Values of band gap on the k-point mesh, formation energy and volume per atom across crystals of space group P4/nmm

For 9 crystals of space group P4/nmm, the band gap on the k-point mesh, formation energy and volume per atom were calculated with PBE+U using VASP and are given below. A gap below 0.1 eV counts as zero. The mean atomic mass is not a calculated result but follows from the chemical formula.

| crystal | gap on the k-point mesh (eV) | formation energy (eV/atom) | volume per atom (Å³) | mean atomic mass (u) |
|---|---|---|---|---|
| EuAu3Ge | 0.00 | -0.518 | 22.59 | 163.10 |
| EuZn2Ge2 | 0.00 | -0.387 | 20.54 | 85.60 |
| GdPdRhSi2 | 0.00 | -0.965 | 17.18 | 84.55 |
| CsRbFe2F8 | 3.63 | -2.857 | 16.71 | 40.17 |
| CsKCo2F8 | 2.29 | -2.558 | 16.19 | 36.82 |
| LiCo2BiO4 | 1.37 | -1.495 | 13.45 | 49.72 |
| SrHoFe2O5 | 0.93 | -2.591 | 13.03 | 49.36 |
| MnAg2SiO5 | 0.00 | -1.670 | 12.68 | 42.08 |
| LiAlNi2O4 | 0.59 | -1.780 | 11.12 | 26.91 |

A larger band gap on the k-point mesh mostly goes with a lower formation energy. Compared with LiAlNi2O4, LiCo2BiO4 has a larger band gap on the k-point mesh, 1.37 eV against 0.59 eV, and nevertheless a higher formation energy, -1.495 eV/atom against -1.780 eV/atom.